The table lists change in volume per atom and substitution energy for 11 point defects in crystals that contain tantalum. I calculated every value with PET-OMAD-S, running UPET.

```
crystal  crystal structure                      defect  change in volume (%)  substitution energy (eV)
TiTaC2              P4/mmm  Nb-doped, cell of 32 atoms                 0.068                     0.256
TiTaAl6               Cmmm   V-doped, cell of 32 atoms                -0.982                     0.266
TaN                WC type  Zr-doped, cell of 36 atoms                 0.655                    -0.623
TaWSi4                Cmmm  Ti-doped, cell of 36 atoms                -0.342                    -0.144
Ta6ZnNi               Pm-3  Cd-doped, cell of 32 atoms                 0.923                     0.821
Ta5Ge3              I4/mcm  In-doped, cell of 32 atoms                 1.423                     2.331
Ta2Se8I               I422  Cl-doped, cell of 44 atoms                -1.532                    -0.291
TiTaSi4               F222  In-doped, cell of 36 atoms                 1.875                     1.799
Ta2Si               I4/mcm  Hf-doped, cell of 24 atoms                 0.807                    -0.232
Ta5Si3              I4/mcm  In-doped, cell of 32 atoms                 1.614                     2.167
Ta6In5            P6_3/mmc  Ag-doped, cell of 44 atoms                -0.282                     0.812
```

On the whole, the substitution energy rises with the change in volume per atom in this table. Compare Zr-doped TaN with V-doped TiTaAl6. The change in volume per atom of Zr-doped TaN is larger (0.655 % against -0.982 %), and still its substitution energy of -0.623 eV is lower than that of V-doped TiTaAl6, which is 0.266 eV. Likewise, Hf-doped Ta2Si has a larger change in volume per atom than Ag-doped Ta6In5, 0.807 % against -0.282 %, but a lower substitution energy, -0.232 eV against 0.812 eV. In-doped Ta5Ge3 has the highest substitution energy in the table, at 2.331 eV, and Zr-doped TaN the lowest, at -0.623 eV.

For the defects, I assumed neutral charge, with energies given for exchange of atoms with the pure elements.